Density of states near the Fermi level and net spin moment per atom of crystals that contain oxygen

This entry holds the density of states near the Fermi level and net spin moment per atom of 11 crystals that contain oxygen, as calculated with rSCAN in VASP 6.6.1. Structural relaxation was done beforehand with PBEsol.

| crystal | structure | DOS within 0.2 eV of the Fermi level (states/eV per atom) | net moment per atom (μB) |
|---|---|---|---|
| NbRuO4 | Cmmm | 0.54 | 0.178 |
| HfFeNO | R3m | 0.45 | 0.750 |
| AlRuBi2O6 | R-3 | 0.40 | 0.100 |
| RuWO5 | I4mm | 0.36 | 0.215 |
| CrAs2O6 | P-31m | 0.33 | 0.368 |
| SrRu2PbO6 | Fm-3m | 0.25 | 0.412 |
| Sr2Fe2S2OF2 | I4/mmm | 0.24 | 0.890 |
| SrRuO3 | cubic perovskite | 0.23 | 0.423 |
| Fe2RuBiO6 | R3 | 0.21 | 0.100 |
| RuSnPb2O6 | P4/mmm | 0.20 | 0.204 |
| VPb2BiO6 | P4/mmm | 0.06 | 0.103 |

Sorting by net spin moment per atom does not bring the densities of states near the Fermi level into any recognisable order. Among the 3 crystals that contain iron, the mean net spin moment per atom is 0.580 μB, compared with 0.250 μB for the remaining ones.